## Table of density and mean nearest-neighbour distance for crystals that contain silicon

The table lists the density and mean nearest-neighbour distance of 7 crystals that contain silicon, calculated with r2SCAN in VASP. Unlike the calculated columns, the mean atomic mass comes from the formula.

| crystal | structure | density (g/cm³) | mean nearest-neighbour distance (Å) | mean atomic mass (u) |
|---|---|---|---|---|
| Ta3WSi2 | C2 | 13.85 | 2.56 | 130 |
| SiSnAs2 | I-42d | 5.06 | 2.50 | 74 |
| Pt4SiGe3 | I4mm | 13.59 | 2.48 | 128 |
| TaV4Si3 | I4/mcm | 7.14 | 2.46 | 59 |
| Pt4Si3Ge | Cmc2_1 | 12.60 | 2.43 | 117 |
| Si5Sn | I-4m2 | 3.22 | 2.41 | 43 |
| Ti2WSiC4 | P3m1 | 5.97 | 1.96 | 44 |

The mean atomic mass is usually higher where the mean nearest-neighbour distance is larger. Compared with Pt4SiGe3, SiSnAs2 has a larger mean nearest-neighbour distance (2.50 Å versus 2.48 Å) and yet a lower mean atomic mass (74 u versus 128 u). The mean nearest-neighbour distance is largest for Ta3WSi2, at 2.56 Å, and smallest for Ti2WSiC4, at 1.96 Å.